Computed maximum zone-centre phonon frequency without LO shift and mean nearest-neighbour distance across crystals of space group Cmmm

For 7 crystals of space group Cmmm, we calculated the maximum zone-centre phonon frequency without LO shift and mean nearest-neighbour distance using LDA as implemented in VASP 6.6.1, and the results are collected here.

```
crystal,"max. phonon at Γ, no LO shift (cm⁻¹)",mean nearest-neighbour distance (Å)
Sc3AlN4,708.2,2.1506
Mg6ZnCdS8,342.9,2.5507
Ta2O5,874.7,1.9267
Sc3GaN4,679.9,2.1662
Sc3InN4,633.4,2.2143
TiSi,371.0,2.5997
MoGeO4,791.6,1.8879
```

The maximum zone-centre phonon frequency without LO shift is highest for Ta2O5 (874.7 cm⁻¹) and lowest for Mg6ZnCdS8 (342.9 cm⁻¹). The maximum zone-centre phonon frequency without LO shift and the mean nearest-neighbour distance broadly move in opposite directions: where the maximum zone-centre phonon frequency without LO shift is higher, the mean nearest-neighbour distance is mostly smaller.

Compare Ta2O5 and MoGeO4: the maximum zone-centre phonon frequency without LO shift is higher for Ta2O5 (874.7 cm⁻¹ against 791.6 cm⁻¹), while the mean nearest-neighbour distance of Ta2O5 is larger (1.9267 Å against 1.8879 Å). Down a single group of the periodic table, the maximum zone-centre phonon frequency without LO shift declines step by step: Sc3AlN4 708.2 cm⁻¹, Sc3GaN4 679.9 cm⁻¹, Sc3InN4 633.4 cm⁻¹.